Calculated density of states near the Fermi level and volume per atom of crystals of space group P6_3/mmc

We computed the density of states near the Fermi level and volume per atom of 11 crystals of space group P6_3/mmc with LDA in VASP. The values are listed below. Unlike the other columns, the mean atomic mass does not come from the calculations but simply from the formula.

\begin{tabular}{lrrr}
\hline
crystal & mean atomic mass (u) & DOS within 0.2 eV of the Fermi level (states/eV per atom) & volume per atom (Å³) \\
\hline
Cu3Ge & 65.8 & 0.269 & 11.922 \\
Ti2GaC & 44.4 & 0.332 & 13.023 \\
Ti2AlC & 33.7 & 0.336 & 13.343 \\
Cu3Sn & 77.3 & 0.248 & 13.426 \\
InAuO2 & 85.9 & 0.134 & 14.230 \\
Ti2SnC & 56.6 & 0.435 & 14.272 \\
Ti2InC & 55.6 & 0.311 & 14.316 \\
CoGe & 65.8 & 0.892 & 15.500 \\
HfP & 104.7 & 0.239 & 17.207 \\
SrIn2 & 105.8 & 0.129 & 27.471 \\
GaTe & 98.7 & 0.026 & 28.864 \\
\hline
\end{tabular}

Looking down the table, one sees that the density of states near the Fermi level mostly runs opposite to the mean atomic mass: crystals with a higher mean atomic mass usually have a lower density of states near the Fermi level. The trend does not hold for CoGe and Ti2GaC. Although CoGe has the higher mean atomic mass of the two (65.8 u against 44.4 u), its density of states near the Fermi level is higher than that of Ti2GaC (0.892 states/eV per atom against 0.332 states/eV per atom). The highest density of states near the Fermi level in the table belongs to CoGe, with 0.892 states/eV per atom, and the lowest density of states near the Fermi level to GaTe, with 0.026 states/eV per atom. LDA usually gives volumes slightly smaller than measured ones, and so densities that are slightly too high.